Table of volume per atom and formation energy for crystals that contain rubidium

This page collects the calculated volume per atom and formation energy of 15 crystals that contain rubidium, obtained with PBE in ABINIT.

```
crystal        structure  volume per atom (Å³)  formation energy (eV/atom)
RbLi6BiO6           R-3m                11.267                     -1.6569
RbKAl2Ge2O8           P3                16.257                     -2.2437
RbAlGeO4            P6_3                16.578                     -2.2421
Rb2ScInF6          Fm-3m                20.331                     -3.0299
CsRbScInF6         F-43m                20.860                     -3.0429
RbSrCl3             Cmcm                33.620                     -2.3325
Rb2InAuBr6         Fm-3m                34.273                     -1.1076
CsRbSn4Br5Cl5         P1                34.901                     -1.2437
RbBr           CsCl type                37.177                     -1.7811
Rb5ICl4           P4/mmm                39.838                     -1.7942
Rb2SnI4BrCl         I4mm                42.859                     -1.1349
RbK2Bi           Heusler                42.868                     -0.3640
Rb2KBi             F-43m                45.317                     -0.3389
Rb4TeS              R-3m                46.363                     -1.0032
Rb3Bi              Fm-3m                47.821                     -0.3185
```

Rb3Bi has the largest volume per atom in the table, 47.821 Å³, and RbLi6BiO6 the smallest volume per atom, 11.267 Å³. Volume per atom and formation energy mostly rise together: a larger volume per atom usually means a higher formation energy. One exception is RbSrCl3 compared with RbLi6BiO6: a larger volume per atom (33.620 Å³ against 11.267 Å³), but a lower formation energy (-2.3325 eV/atom against -1.6569 eV/atom).

Measured volumes are usually slightly smaller than those from PBE, so its densities are slightly low.